Calculated distance to the site's neighbours, maximum atomic spin moment and gap between filled and empty levels for arsenic-doped crystals

For 6 arsenic-doped crystals, distance to the site's neighbours, maximum atomic spin moment and gap between filled and empty levels were calculated with PBE+D3(BJ), using VASP. The table gives the results.

| crystal | crystal structure | defect | mean distance to neighbours (Å) | max. spin moment of an atom (μB) | gap between filled and empty levels (eV) |
|---|---|---|---|---|---|
| SiS2 | Ibam | As-doped, cell of 36 atoms | 2.3553 | 0.3 | 0.73 |
| ZrHfSnSe6 | P3m1 | As-doped, cell of 36 atoms | 2.6616 | 0.2 | 0.00 |
| Al2SeS | P3m1 | As-doped, cell of 48 atoms | 2.4161 | 0.2 | 0.13 |
| SbSeI | Pnma | As-doped, cell of 24 atoms | 2.7376 | 0.1 | 0.00 |
| Sn3SeS5 | P3m1 | As-doped, cell of 36 atoms | 2.7300 | 0.2 | 0.00 |
| NbSeSBr2 | C2/m | As-doped, cell of 30 atoms | 2.3460 | 0.3 | 0.17 |

- Mostly, the gap between filled and empty levels is smaller in crystals whose distance to the site's neighbours is larger.
- The tendency does not always hold. For As-doped SiS2, the distance to the site's neighbours is larger than for As-doped NbSeSBr2 (2.3553 Å against 2.3460 Å), and still its gap between filled and empty levels is larger (0.73 eV against 0.17 eV).
- With distance to the site's neighbours values of 2.3553 Å and 2.3460 Å, As-doped SiS2 and As-doped NbSeSBr2 are almost alike. In gap between filled and empty levels they are not: 0.73 eV against 0.17 eV.